This memo covers 14 films with (100) faces that contain oxygen. Their mean nearest-neighbour distance, surface energy, electron affinity and band gap come from r2SCAN calculations run in the unnamed code and are given in the table that follows.

```
crystal          crystal structure    film  mean nearest-neighbour distance (Å)  surface energy (J/m²)  electron affinity (eV)  band gap (eV)
SiO2(100)                 P4_32_12  12.6 Å                               1.5814                    2.2                    3.86           3.16
Bi2SO2(100)                   Pnnm   5.7 Å                               2.2799                    0.6                    3.91           1.50
ThSiO4(100)               I4_1/amd  10.7 Å                               1.7455                    0.9                    2.22           4.92
Sr2HfSnO6(100)                I4/m   8.7 Å                               2.1058                    1.4                    3.13           3.09
CuBiTeO(100)                P4/nmm   8.0 Å                               2.3229                    0.3                    3.63           0.27
CsRbO2(100)                   Imm2   4.2 Å                               2.0991                    0.3                    0.54           1.46
HfO2(100)                 P4_2/nmc  19.5 Å                               2.0433                    1.4                    1.59           4.32
SrZrTiPbO6(100)                I-4   8.6 Å                               2.0475                    1.2                    3.10           2.90
Sr2TiO4(100)                I4/mmm   3.9 Å                               2.0481                    0.9                    0.92           3.41
ScZrTaO6(100)               P4_2nm   7.2 Å                               1.9565                    1.3                    4.04           3.86
Pb3O4(100)                    Pbam   6.8 Å                               2.2110                    0.3                    4.37           2.05
Ta2O5(100)                    Cmmm   5.8 Å                               1.9118                    0.8                    3.58           2.78
YTaO4(100)                    P2_1  15.3 Å                               2.0105                    1.3                    3.62           3.41
Ba2SnPbO6(100)                I4/m  11.8 Å                               2.1653                    1.1                    5.54           0.62
```

In most rows, a larger mean nearest-neighbour distance is paired with a smaller band gap. Treat this as a tendency, not a rule. A counterexample: Sr2TiO4(100) (mean nearest-neighbour distance 2.0481 Å, band gap 3.41 eV) and Ta2O5(100) (mean nearest-neighbour distance 1.9118 Å, band gap 2.78 eV). The mean nearest-neighbour distance of Sr2TiO4(100) is larger, yet its band gap is larger. The band gap spans a range from 0.27 eV for CuBiTeO(100) up to 4.92 eV for ThSiO4(100).